The Poisson's ratio, elastic constant C44 and elastic constant C33 listed here for 19 crystals of space group P4/mmm are calculated values. We obtained them with r2SCAN in GPAW. Keep in mind that the mean atomic mass is fixed by the formula alone and is not a calculated result.

```
crystal,Poisson's ratio,C44 (GPa),mean atomic mass (u),C33 (GPa)
RbKH2,0.2144,5.19,32,54.01
MnAl2,0.1937,65.93,36,301.38
TiAl,0.2381,124.71,37,185.35
Li2IBr,0.2319,16.77,55,43.02
TiGa,0.2471,115.62,59,202.32
LiSb,0.3300,4.02,64,76.25
K2IBr,0.2729,4.43,71,34.95
RbTlH2,0.2960,3.61,73,65.06
NbCu,0.3579,105.07,78,246.94
TiIn,0.2550,88.63,81,158.10
GeSnSe2,0.2292,24.35,87,151.73
NbCoRu2,0.2972,177.90,88,372.12
CdHgS2,0.3472,30.20,94,110.96
NbRu,0.3906,50.92,97,346.45
TaAl,0.3660,119.90,104,230.68
VIr,0.3117,152.06,122,439.43
TaCu,0.3650,104.92,122,260.61
HgCdTe2,0.3193,18.02,142,93.44
HfIr,0.3559,73.80,185,339.72
```

Across the table, a higher elastic constant C33 tends to go with a higher elastic constant C44. NbRu and TiAl go against this tendency. NbRu has the higher elastic constant C33 of the two (346.45 GPa against 185.35 GPa), yet its elastic constant C44 (50.92 GPa) is lower than that of TiAl (124.71 GPa). The highest elastic constant C44 here is that of NbCoRu2, 177.90 GPa, and the lowest is that of RbTlH2, 3.61 GPa. If you separate the 3 crystals that contain niobium from the others, their mean elastic constant C44 is 111.30 GPa, against 59.51 GPa for the remainder.